### Comparing Fermi velocity and density of states near the Fermi level among crystals that contain zirconium

Using GPAW with r2SCAN, the Fermi velocity and density of states near the Fermi level were calculated for 11 crystals that contain zirconium, and the results are gathered in the table. The structures used here come from a prior relaxation with PBE. The mean atomic mass is included for reference. It follows from the formula and is not an outcome of the calculations.

| crystal | structure | mean atomic mass (u) | mean Fermi velocity (×10⁵ m/s) | DOS within 0.2 eV of the Fermi level (states/eV per atom) |
|---|---|---|---|---|
| ZrTaSi2 | Pmm2 | 82 | 6.12 | 0.5 |
| ZrRh | CsCl type | 97 | 5.70 | 0.9 |
| ZrNbC2 | P4/mmm | 52 | 7.09 | 0.3 |
| ZrTiGe2 | Amm2 | 71 | 4.11 | 0.4 |
| ZrTaC2 | P4/mmm | 74 | 8.01 | 0.3 |
| ZrTiN2 | P4/mmm | 42 | 7.36 | 0.4 |
| ZrNbZn2 | Amm2 | 79 | 3.04 | 1.0 |
| Zr2Zn | I4/mmm | 83 | 3.39 | 0.9 |
| ZrTaGe2 | R-3m | 104 | 4.67 | 0.5 |
| Zr3Hf | Cu3Au type | 113 | 4.51 | 1.4 |
| ZrTaSi2 | R-3m | 82 | 4.58 | 0.5 |

There is a general trend for the Fermi velocity to be lower where the density of states near the Fermi level is higher. Still, there are departures from the trend, such as ZrRh and ZrTiGe2. Here ZrRh has the higher density of states near the Fermi level, at 0.9 states/eV per atom against 0.4 states/eV per atom, while its Fermi velocity is higher, at 5.70 ×10⁵ m/s against 4.11 ×10⁵ m/s. The tendency fails for Zr3Hf and Zr2Zn too. Here Zr3Hf is the one with the higher density of states near the Fermi level, 1.4 states/eV per atom as opposed to 0.9 states/eV per atom, while its Fermi velocity is higher than that of Zr2Zn (4.51 ×10⁵ m/s and 3.39 ×10⁵ m/s). Among these crystals, ZrTaC2 has the highest Fermi velocity at 8.01 ×10⁵ m/s, while ZrNbZn2 has the lowest at 3.04 ×10⁵ m/s.